We calculated the minimum direct gaps of 7 crystals of space group P4/mmm that contain oxygen. The method was HSEsol, and the program was VASP. The results are in the table. The geometries came from an earlier relaxation with LDA. We did not calculate the mean atomic mass. We read it off the chemical formula.

| crystal | minimum direct gap (eV) | mean atomic mass (u) |
|---|---|---|
| Ca2TiSnO6 | 4.0 | 34.3 |
| Sr2TiSnO6 | 3.8 | 43.8 |
| Ba2TiSnO6 | 3.4 | 53.7 |
| Sr2HfSnO6 | 5.7 | 56.8 |
| Ba2ScTaO6 | 2.4 | 59.7 |
| Ba2ZrHfO6 | 4.9 | 64.0 |
| Ba2HfPbO6 | 3.5 | 75.6 |

The largest minimum direct gap belonged to Sr2HfSnO6. It came to 5.7 eV. The smallest belonged to Ba2ScTaO6, at 2.4 eV. Minimum direct gap and mean atomic mass showed no clear relation in this table.